**Volume per atom and formation energy for a set of crystals that contain sulfur**

The table below lists the volume per atom and formation energy of 11 crystals that contain sulfur, all calculated with SevenNet-l3i5 in SevenNet.

| crystal | volume per atom (Å³) | formation energy (eV/atom) |
|---|---|---|
| Pb5SeS4 (C2/m) | 27.7 | -0.5460 |
| Mg3HgTeS3 (Cm) | 26.5 | -0.9662 |
| PbSnS2 (R-3m) | 26.0 | -0.4726 |
| Mg2Zn2Se3S (Pm) | 24.4 | -1.0106 |
| LaCeTa2S2 (P4mm) | 24.0 | -0.7507 |
| NaS (P-62m) | 23.0 | -0.8532 |
| Zn4Se3S (P-43m) | 22.8 | -0.7369 |
| Al2Cu3S6 (R3) | 19.7 | -0.5633 |
| Zn3CdS2O2 (Amm2) | 17.9 | -0.9760 |
| CrCuS2 (R3m) | 16.4 | -0.5407 |
| MgH2SO5 (C2/c) | 10.3 | -1.6684 |

The formation energy ranges from -1.6684 eV/atom for MgH2SO5 up to -0.4726 eV/atom for PbSnS2. In this table, the volume per atom and the formation energy show no clear relation to each other. The mean formation energy is -1.2151 eV/atom for the 3 crystals that contain magnesium, and -0.6799 eV/atom for those that do not. Compare Mg3HgTeS3 with PbSnS2. Their volume per atom is almost identical, at 26.5 Å³ and 26.0 Å³, yet the formation energy is -0.9662 eV/atom for Mg3HgTeS3 and -0.4726 eV/atom for PbSnS2.